# Table of maximum zone-centre phonon frequency without LO shift and Young's modulus for crystals that contain sulfur

For each of 8 crystals that contain sulfur, the file records the maximum zone-centre phonon frequency without LO shift and Young's modulus as calculated with SevenNet-0 using SevenNet.

| crystal | structure | max. phonon at Γ, no LO shift (cm⁻¹) | Young's modulus (GPa) |
|---|---|---|---|
| Pb2SeS | P4/mmm | 69.29 | 55 |
| ZnHg2Te2S | Imm2 | 215.36 | 27 |
| HfSnS4 | R-3m | 282.57 | 54 |
| Zr3HfS8 | P-4m2 | 317.00 | 54 |
| PtSnS4 | Imma | 329.08 | 37 |
| LuScAl2S6 | P2_1/c | 406.69 | 78 |
| Al3GaS6 | Cm | 433.90 | 86 |
| W2SO9 | Cmmm | 947.45 | 273 |

As a rule, though not without exception, a higher maximum zone-centre phonon frequency without LO shift is accompanied by a higher Young's modulus in this set. The trend does not hold for PtSnS4 and Pb2SeS. Although PtSnS4 has the higher maximum zone-centre phonon frequency without LO shift of the two (329.08 cm⁻¹ versus 69.29 cm⁻¹), its Young's modulus of 37 GPa is lower than that of Pb2SeS (55 GPa). Across the set, Young's modulus ranges from 27 GPa for ZnHg2Te2S to 273 GPa for W2SO9.